The transverse speed of sound, elastic constant C44, lattice parameter a and elastic constant C12 shown for these 6 crystals of space group Fm-3m are calculated values, obtained with MEAM in LAMMPS 22 Jul 2025.

| crystal | transverse speed of sound (km/s) | C44 (GPa) | a (Å) | C12 (GPa) |
|---|---|---|---|---|
| CoNi7 | 3.25 | 129.8 | 7.050 | 156.1 |
| Co7Ni | 3.23 | 108.1 | 7.066 | 161.0 |
| MnFeCo6 | 3.04 | 104.6 | 7.114 | 166.7 |
| MnFeNi6 | 2.97 | 100.7 | 7.119 | 145.9 |
| Co7Pt | 2.87 | 100.4 | 7.287 | 168.5 |
| CoPt7 | 1.86 | 89.2 | 7.779 | 236.5 |

The ranking by transverse speed of sound runs exactly opposite to the ranking by lattice parameter a, with no crystal out of place. The 3 crystals that contain nickel have a mean transverse speed of sound of 3.15 km/s, against 2.59 km/s for the rest. Of all the crystals listed, CoNi7 has the highest transverse speed of sound (3.25 km/s) and CoPt7 the lowest transverse speed of sound (1.86 km/s).